Calculated formation energy and mean nearest-neighbour distance of crystals that contain tungsten

For 18 crystals that contain tungsten we have calculated the formation energy and mean nearest-neighbour distance with LDA, using SIESTA 5.4.2, and the results are collected in the following table. One column stands apart: the mean atomic mass is fixed by the formula and is not a result of the calculations.

<table>
<tr><th>crystal</th><th>structure</th><th>formation energy (eV/atom)</th><th>mean nearest-neighbour distance (Å)</th><th>mean atomic mass (u)</th></tr>
<tr><td>WN</td><td>rock salt</td><td>-0.32</td><td>2.15</td><td>99</td></tr>
<tr><td>HfWO4</td><td>Pc</td><td>-3.04</td><td>2.02</td><td>71</td></tr>
<tr><td>ReWTe2S2</td><td>Pm</td><td>-0.45</td><td>2.48</td><td>115</td></tr>
<tr><td>WGe2</td><td>I4/mmm</td><td>0.01</td><td>2.67</td><td>110</td></tr>
<tr><td>Al3Ga3WO12</td><td>R3</td><td>-2.71</td><td>1.88</td><td>35</td></tr>
<tr><td>WMoN2</td><td>P-6m2</td><td>-0.96</td><td>2.14</td><td>77</td></tr>
<tr><td>TaW14Mo</td><td>I-42m</td><td>0.08</td><td>2.57</td><td>178</td></tr>
<tr><td>HfTaW2N4</td><td>Cm</td><td>-1.49</td><td>2.17</td><td>98</td></tr>
<tr><td>WMo3TeS7</td><td>Pm</td><td>-0.87</td><td>2.42</td><td>69</td></tr>
<tr><td>ZrWO5</td><td>I4mm</td><td>-2.86</td><td>1.86</td><td>51</td></tr>
<tr><td>WS3</td><td>P4/nmm</td><td>-0.21</td><td>2.20</td><td>70</td></tr>
<tr><td>TaW2CN2</td><td>Amm2</td><td>-0.87</td><td>2.17</td><td>98</td></tr>
<tr><td>WMo3Se8</td><td>Pm</td><td>-0.57</td><td>2.54</td><td>92</td></tr>
<tr><td>NbW3Se8</td><td>P-6m2</td><td>-0.64</td><td>2.55</td><td>106</td></tr>
<tr><td>WMo</td><td>CsCl type</td><td>-0.02</td><td>2.71</td><td>140</td></tr>
<tr><td>Hf2WMoO10</td><td>Cm</td><td>-2.96</td><td>1.88</td><td>57</td></tr>
<tr><td>WTeSe</td><td>P-6m2</td><td>-0.23</td><td>2.63</td><td>130</td></tr>
<tr><td>Nb2WSnSe8</td><td>Imm2</td><td>-0.52</td><td>2.58</td><td>93</td></tr>
</table>

- Of all the crystals in the table, TaW14Mo has the highest formation energy, 0.08 eV/atom, and HfWO4 the lowest, -3.04 eV/atom.
- On the whole, the mean nearest-neighbour distance is larger where the formation energy is higher. This is a tendency, not a strict law.
- One departure from the rule is found in WN, whose formation energy of -0.32 eV/atom is higher than the -0.87 eV/atom of WMo3TeS7, while its mean nearest-neighbour distance of 2.15 Å is smaller than the 2.42 Å of WMo3TeS7.
- Averaged over the 4 crystals that contain oxygen, the formation energy comes to -2.89 eV/atom, compared with -0.50 eV/atom for the rest.